## Calculated distance to the site's neighbours, substitution energy, change in volume per atom and maximum gap near the Fermi level of antimony-doped crystals

Listed here are 19 antimony-doped crystals with their distance to the site's neighbours, substitution energy, change in volume per atom and maximum gap near the Fermi level, calculated with PBEsol in the unnamed code.

| crystal | crystal structure | defect | mean distance to neighbours (Å) | substitution energy (eV) | change in volume (%) | max. gap near the Fermi level (eV) |
|---|---|---|---|---|---|---|
| Pb5Te2Se2S | R3m | Sb-doped, cell of 30 atoms | 3.1038 | 1.373 | -0.8 | 0.26 |
| SrAgBiSe3 | P2_1/m | Sb-doped, cell of 24 atoms | 2.8895 | 0.388 | -0.8 | 0.80 |
| Zr3GeO8 | Cmmm | Sb-doped, cell of 48 atoms | 2.0774 | 6.660 | 0.2 | 1.72 |
| HfSiC2 | Cmc2_1 | Sb-doped, +1.5% biaxial strain in the (10-10) plane, cell of 32 atoms | 2.1614 | 2.290 | 1.2 | 0.84 |
| Zn3CdSO3 | Pm | Sb-doped, +1.5% biaxial strain in the (001) plane, cell of 32 atoms | 2.3384 | 1.052 | 1.2 | 0.93 |
| BP | wurtzite | Sb-doped, cell of 72 atoms | 2.1558 | 2.549 | 1.3 | 0.80 |
| Mg2Zn3S5 | R3m | Sb-doped, cell of 40 atoms | 2.6886 | 4.593 | 1.5 | 1.28 |
| SiO2 | P1 | Sb-doped, cell of 48 atoms | 1.9679 | 6.247 | 1.5 | 3.48 |
| Mg2Pb4Se3S3 | Cm | Sb-doped, cell of 24 atoms | 3.0361 | 2.097 | 1.6 | 0.22 |
| PtN2 | Pa-3 | Sb-doped, cell of 48 atoms | 2.1529 | 2.427 | 1.7 | 1.25 |
| Mg2InAgS4 | I-42m | Sb-doped, cell of 40 atoms | 2.6896 | 4.422 | 2.0 | 1.36 |
| Si3GeO8 | C2 | Sb-doped, cell of 48 atoms | 1.9662 | 6.523 | 2.1 | 2.20 |
| ZnCd2Te3 | Imm2 | Sb-doped, cell of 30 atoms | 2.9815 | 2.353 | 2.7 | 0.95 |
| Si3N4 | P6_3/m | Sb-doped, cell of 42 atoms | 2.0350 | 6.811 | 2.8 | 1.83 |
| Mg2SiO4 | spinel | Sb-doped, cell of 56 atoms | 2.3051 | 7.423 | 3.5 | 1.82 |
| GaN | zinc blende | Sb-doped, cell of 32 atoms | 2.2024 | 4.427 | 3.6 | 1.08 |
| MgSnO3 | R-3 | Sb-doped, cell of 40 atoms | 2.2723 | 5.809 | 3.6 | 1.35 |
| MgCdSiSnO6 | R3 | Sb-doped, cell of 40 atoms | 2.2982 | 6.258 | 5.2 | 1.62 |
| Mg2ZnO3 | P-3m1 | Sb-doped, cell of 36 atoms | 2.2875 | 3.252 | 5.6 | 1.45 |

The maximum gap near the Fermi level is largest for Sb-doped SiO2 and smallest for Sb-doped Mg2Pb4Se3S3. Crystals with a higher substitution energy mostly have a larger maximum gap near the Fermi level as well. Compare Sb-doped Zr3GeO8 and Sb-doped SiO2. The substitution energy is 6.660 eV for Sb-doped Zr3GeO8 and 6.247 eV for Sb-doped SiO2. The maximum gap near the Fermi level of Sb-doped Zr3GeO8, 1.72 eV, is nevertheless smaller than that of Sb-doped SiO2, 3.48 eV. All defects are neutral, and their energies refer to exchange of atoms with the pure elements.